### Crystals of four elements: longitudinal speed of sound, Young's modulus and bulk modulus

The table below lists the longitudinal speed of sound, Young's modulus and bulk modulus of 12 crystals of four elements, all calculated with PET-OMat-S in UPET. Not every crystal in this set is necessarily one that can be made. Calculations like these do not settle that question, and some of the entries exist only on paper.

```
crystal      structure  longitudinal speed of sound (km/s)  Young's modulus (GPa)  bulk modulus (GPa)
NbFePb2O6         Pmm2                               3.393                  62.54                  55
ZnCd2C3N6         C2/m                               5.301                  71.35                  90
Al2Ga4Sb3P3         Pm                               4.848                  84.54                  57
Y3Sc3FeP2         Amm2                               4.991                  87.83                  68
Ni2Pt6Si3Ge         Pm                               3.966                  89.44                 173
Al2InAsP2         Imm2                               5.760                  96.73                  69
Ga4In2As3N3         Cm                               4.882                 106.21                  82
Cu2B2SeS3           C2                               6.380                 147.10                 107
CoNi2PtSi2        P3m1                               5.349                 156.87                 211
Nd2AlFeO6        Fm-3m                               7.073                 289.95                 202
Zr2TaMoB8         Pmmm                               8.198                 482.57                 257
TaW2MoC4          Amm2                               6.938                 554.88                 343
```

The highest Young's modulus belongs to TaW2MoC4 (554.88 GPa). The lowest Young's modulus belongs to NbFePb2O6 (62.54 GPa). Crystals with a higher Young's modulus mostly have a higher bulk modulus as well. Y3Sc3FeP2 and ZnCd2C3N6 go against this. Although Y3Sc3FeP2 has the higher Young's modulus of the two, 87.83 GPa against 71.35 GPa, its bulk modulus is lower, 68 GPa against 90 GPa. We find a further case in Ga4In2As3N3 and Ni2Pt6Si3Ge. With 106.21 GPa, the Young's modulus of Ga4In2As3N3 is higher than the 89.44 GPa of Ni2Pt6Si3Ge, yet the bulk modulus of Ga4In2As3N3, 82 GPa, is lower than that of Ni2Pt6Si3Ge, 173 GPa.